# Results for crystals that contain oxygen: effective hole mass and minimum direct gap

For 7 crystals that contain oxygen, the effective hole mass and minimum direct gap were calculated with GLLB-SC, using GPAW. The values are collected below. All structures used here come from an earlier relaxation with PBEsol. The column for mean atomic mass is taken from the formula alone.

| crystal | hole mass (mₑ) | minimum direct gap (eV) | mean atomic mass (u) |
|---|---|---|---|
| LiCoO2 (R-3m) | 3.528 | 2.600 | 24.47 |
| MgCO3 (R-3c) | 3.401 | 8.915 | 16.86 |
| Si3CO8 (C2) | 2.988 | 9.877 | 18.69 |
| CsBe2BO3F2 (R32) | 2.116 | 10.882 | 27.53 |
| K3IO (Pm-3m) | 2.038 | 4.414 | 52.04 |
| ZrSiO4 (I4_1/amd) | 1.959 | 8.492 | 30.55 |
| LiNbO2 (P6_3/mmc) | 0.708 | 2.411 | 32.96 |

On the whole, the effective hole mass falls as the mean atomic mass rises: where the mean atomic mass is higher, the effective hole mass tends to be smaller. Compare LiCoO2 and MgCO3: the mean atomic mass is 24.47 u for LiCoO2 and 16.86 u for MgCO3, while the effective hole mass is 3.528 mₑ and 3.401 mₑ. So here the higher mean atomic mass goes with the larger effective hole mass. The effective hole mass ranges from 0.708 mₑ for LiNbO2 up to 3.528 mₑ for LiCoO2.